### Calculated density of states near the Fermi level and volume per atom of crystals that contain chlorine

This table gives density of states near the Fermi level and volume per atom for 15 crystals that contain chlorine. None of these values are measured. They come from PBE+D3(BJ) calculations carried out in VASP.

```
crystal              DOS within 0.2 eV of the Fermi level (states/eV per atom)  volume per atom (Å³)
TiClO (Pmmn)                                                              0.50                  16.0
NbAlP2Cl2 (P2/m)                                                          0.43                  19.0
NbSbAs2Cl2 (P-6m2)                                                        0.54                  21.1
NiRhCl6 (C2)                                                              0.62                  21.2
VSbP2Cl2 (P-6m2)                                                          0.52                  21.7
TiCl3 (R-3)                                                               0.67                  22.3
TaSbP2Cl2 (P-6m2)                                                         0.60                  23.0
TiVCl6 (P-31m)                                                            0.66                  23.5
ZrHfCl6 (P312)                                                            0.85                  23.8
TaBi2SbCl2 (P-6m2)                                                        0.45                  24.0
MgCuBr3Cl (Cm)                                                            0.43                  24.1
Sc2Bi2As3Cl3 (C2/m)                                                       0.14                  26.4
InAuAsCl (P3m1)                                                           0.45                  29.2
VSbI4Cl4 (Pmmm)                                                           0.39                  30.2
BiSbI4Cl4 (Pmmm)                                                          0.63                  33.0
```

Of all the crystals listed, ZrHfCl6 has the highest density of states near the Fermi level, at 0.85 states/eV per atom. The lowest value belongs to Sc2Bi2As3Cl3, at 0.14 states/eV per atom. In this table there is no clear relation between the volume per atom and the density of states near the Fermi level.